Computed distance to the site's neighbours and change in volume per atom for a set of point defects in crystals that contain lead

The table below lists the distance to the site's neighbours and change in volume per atom of 14 point defects in crystals that contain lead, all calculated with PBEsol in Quantum ESPRESSO 7.5.

```json
[
  {"crystal": "Si5PbC6", "crystal structure": "P3m1", "defect": "4.17% N", "mean distance to neighbours (Å)": 1.81, "change in volume (%)": 0.087},
  {"crystal": "BaGe2PbO6", "crystal structure": "P4/mmm", "defect": "12.5% Al", "mean distance to neighbours (Å)": 1.97, "change in volume (%)": -0.416},
  {"crystal": "SrTi2PbO6", "crystal structure": "Pmm2", "defect": "8.33% N", "mean distance to neighbours (Å)": 2.01, "change in volume (%)": 0.088},
  {"crystal": "TiNbPb2O6", "crystal structure": "Pmm2", "defect": "8.33% N", "mean distance to neighbours (Å)": 2.03, "change in volume (%)": 2.604},
  {"crystal": "Ni3Pb2S2", "crystal structure": "R-3m", "defect": "25% P", "mean distance to neighbours (Å)": 2.18, "change in volume (%)": -1.446},
  {"crystal": "PbF2", "crystal structure": "Immm", "defect": "25% O, +1.6% biaxial strain in the (110) plane", "mean distance to neighbours (Å)": 2.63, "change in volume (%)": 1.410},
  {"crystal": "Pd3Pb2S2", "crystal structure": "R-3m", "defect": "25% As", "mean distance to neighbours (Å)": 2.63, "change in volume (%)": -2.489},
  {"crystal": "PbGeO3", "crystal structure": "cubic perovskite", "defect": "25% Ga", "mean distance to neighbours (Å)": 2.65, "change in volume (%)": 1.316},
  {"crystal": "Pb2SeS", "crystal structure": "R-3m", "defect": "25% P", "mean distance to neighbours (Å)": 2.91, "change in volume (%)": -1.462},
  {"crystal": "Pb5Te4Se", "crystal structure": "R-3m", "defect": "20% Al", "mean distance to neighbours (Å)": 2.92, "change in volume (%)": -6.609},
  {"crystal": "La2PbS4", "crystal structure": "I-42d", "defect": "Au-doped, cell of 28 atoms", "mean distance to neighbours (Å)": 2.98, "change in volume (%)": 0.076},
  {"crystal": "Sn4PbSe5", "crystal structure": "I4/mmm", "defect": "20% Cl", "mean distance to neighbours (Å)": 3.06, "change in volume (%)": 1.400},
  {"crystal": "Sn4PbTe4Se", "crystal structure": "I4/mmm", "defect": "25% Sb", "mean distance to neighbours (Å)": 3.08, "change in volume (%)": -1.963},
  {"crystal": "CdPb3Te2Se2", "crystal structure": "R3m", "defect": "25% Sb", "mean distance to neighbours (Å)": 3.11, "change in volume (%)": 0.820}
]
```

At 3.11 Å, the distance to the site's neighbours of CdPb3Te2Se2 with 25% Sb is largest among these crystals, and at 1.81 Å, that of Si5PbC6 with 4.17% N is smallest. Within this set, the change in volume per atom of a crystal gives little indication of its distance to the site's neighbours. For the 5 crystals that contain selenium, the distance to the site's neighbours averages 3.02 Å. The remaining entries average 2.32 Å. Comparing Ni3Pb2S2 with 25% P with Pb2SeS with 25% P is instructive here: their change in volume per atom differs only slightly, -1.446 % against -1.462 %, while their distance to the site's neighbours is clearly different, 2.18 Å against 2.91 Å.